Crystals of space group R-3c that contain carbon: band gap and lattice parameter a

The data set contains 16 crystals of space group R-3c that contain carbon. For each, the band gap and lattice parameter a were calculated with r2SCAN, using VASP.

```
crystal,band gap (eV),a (Å)
MgCO3,5.73,4.63
FeCO3,0.00,4.69
ZnCO3,4.34,4.66
ZnSe3C,0.26,6.10
Co3C,0.00,4.59
CdCO3,3.42,4.96
Ni3C,0.00,4.56
CdSe3C,0.54,6.36
Fe3C,0.00,4.65
SrCO3,5.33,5.22
ZnCS3,0.77,5.75
CdCS3,0.92,6.03
CaCO3,5.73,5.01
Zr3C2,0.00,5.75
Pd3C,0.00,5.07
CoCO3,1.43,4.66
```

The lattice parameter a ranges from 4.56 Å for Ni3C to 6.36 Å for CdSe3C. No systematic connection between the lattice parameter a and the band gap is apparent in these data.

The lattice parameter a rises steadily down the group in the series MgCO3 4.63 Å, CaCO3 5.01 Å, SrCO3 5.22 Å. MgCO3 and CoCO3 differ little in the lattice parameter a, at 4.63 Å and 4.66 Å, but their band gap, 5.73 eV and 1.43 eV, is distinctly different. The mean lattice parameter a is 5.78 Å for the 3 crystals that contain cadmium and 5.03 Å for the rest of the table.